Calculated electron affinity, minimum direct gap and mean nearest-neighbour distance of films that contain fluorine

The electron affinity, minimum direct gap and mean nearest-neighbour distance given here for 7 films that contain fluorine were obtained by calculation, with PBEsol as the method and VASP 6.6.1 as the code.

| crystal | crystal structure | film | electron affinity (eV) | minimum direct gap (eV) | mean nearest-neighbour distance (Å) |
|---|---|---|---|---|---|
| Li2ClF(110) | P4/mmm | 11.8 Å | 1.095 | 6.4 | 2.146 |
| NaTlF2(11-20) | R-3m | 5.2 Å | 2.394 | 2.5 | 2.361 |
| BaCaF4(11-20) | R-3m | 8.3 Å | 0.830 | 5.6 | 2.347 |
| Li2ZrF6(10-10) | P-31m | 12.9 Å | 2.021 | 6.8 | 1.971 |
| RbF(001) | rock salt | 11.2 Å | 0.734 | 5.0 | 2.762 |
| SrCaF4(11-20) | R-3m | 4.0 Å | 1.155 | 6.0 | 2.271 |
| Cd2HgF6(100) | Immm | 7.7 Å | 5.358 | 2.1 | 2.299 |

Looking at the mean nearest-neighbour distance column, RbF(001) stands at the top with 2.762 Å, whereas Li2ZrF6(10-10), at 1.971 Å, has the smallest mean nearest-neighbour distance of the table. For most pairs of crystals in the table, the one whose minimum direct gap is larger has the smaller mean nearest-neighbour distance. Not every pair fits the tendency. The minimum direct gap of RbF(001) (5.0 eV) is larger than that of Cd2HgF6(100) (2.1 eV), but the mean nearest-neighbour distance of RbF(001), 2.762 Å, is larger than the 2.299 Å found for Cd2HgF6(100).